Table of change in volume per atom and distance to the site's neighbours for point defects in crystals that contain selenium

These are calculated values, not measured ones: change in volume per atom and distance to the site's neighbours for 10 point defects in crystals that contain selenium, computed with PBEsol using GPAW.

| crystal | crystal structure | defect | change in volume (%) | mean distance to neighbours (Å) |
|---|---|---|---|---|
| Zn2SeS | I-42m | 12.5% P | 0.1 | 2.3052 |
| CuSe2 | Pa-3 | 12.5% S | −1.9 | 2.3923 |
| TaCu2AgSe4 | P-42m | Mo-doped, cell of 32 atoms | −0.4 | 2.4232 |
| LiGa2CuSe4 | I-4 | Si-doped, cell of 32 atoms | 0.5 | 2.4361 |
| ZrSnSe2S2 | Cc | Al-doped, cell of 24 atoms | −2.6 | 2.5226 |
| Zn4Te3Se | Amm2 | 6.25% Ga | 1.2 | 2.6924 |
| Cd2SeS | R3m | 25% Sb | 2.2 | 2.7031 |
| Cd3TeSeS | P3m1 | Bi-doped, −1.5% biaxial strain in the (0001) plane, cell of 24 atoms | 1.0 | 2.8051 |
| Te4Se5 | P1 | 25% I | 4.6 | 3.0983 |
| Ca4Te3Se | Pm-3m | 6.25% Bi | 0.7 | 3.1567 |

There is a tendency for the distance to the site's neighbours to be larger where the change in volume per atom is larger. Zn2SeS with 12.5% P has a larger change in volume per atom than Al-doped ZrSnSe2S2 (0.1 % vs. −2.6 %), yet the distance to the site's neighbours of Zn2SeS with 12.5% P is smaller: 2.3052 Å vs. 2.5226 Å. The extremes of the change in volume per atom are Te4Se5 with 25% I at 4.6 % and Al-doped ZrSnSe2S2 at −2.6 %. Averaged over the 4 entries that contain tellurium, the change in volume per atom is 1.9 %. The remaining crystals average −0.3 %.